Table of densities of states near the Fermi level for crystals of three elements

For 14 crystals of three elements, the densities of states near the Fermi level were calculated with LDA using GPAW 26.7.0, and the results are given below. These calculations start from structures relaxed with another method, r2SCAN. The mean atomic mass requires no calculation beyond the formula itself.

| crystal | structure | mean atomic mass (u) | DOS within 0.2 eV of the Fermi level (states/eV per atom) |
|---|---|---|---|
| Nb2Cd3Bi4 | P-43m | 151 | 0.849 |
| Ta2NbRu3 | P4/mmm | 126 | 0.724 |
| TiTa2Mo3 | P4/mmm | 116 | 1.123 |
| Ga4CoIr3 | Im-3m | 114 | 0.526 |
| MgGaAu | P-62m | 97 | 0.288 |
| SrPd2As2 | I4/mmm | 90 | 0.397 |
| Mn4In5Ni | P4/mmm | 85 | 0.779 |
| AlRe2B2 | Cmmm | 84 | 0.308 |
| ScCuSn | half-Heusler | 76 | 0.180 |
| WSiC2 | P3m1 | 59 | 0.256 |
| ScWO4 | Cmmm | 49 | 0.367 |
| CaCuP | P6_3/mmc | 45 | 0.161 |
| CdSiB4 | Pmmm | 31 | 0.218 |
| Sc3CoC4 | Immm | 30 | 0.397 |

In this table, mean atomic mass and density of states near the Fermi level tend to rise together. ScCuSn has a higher mean atomic mass than Sc3CoC4 (76 u against 30 u), yet its density of states near the Fermi level is lower: 0.180 states/eV per atom against 0.397 states/eV per atom. Almost the same mean atomic mass (85 u for Mn4In5Ni, 84 u for AlRe2B2) goes with a clearly different density of states near the Fermi level (0.779 states/eV per atom against 0.308 states/eV per atom).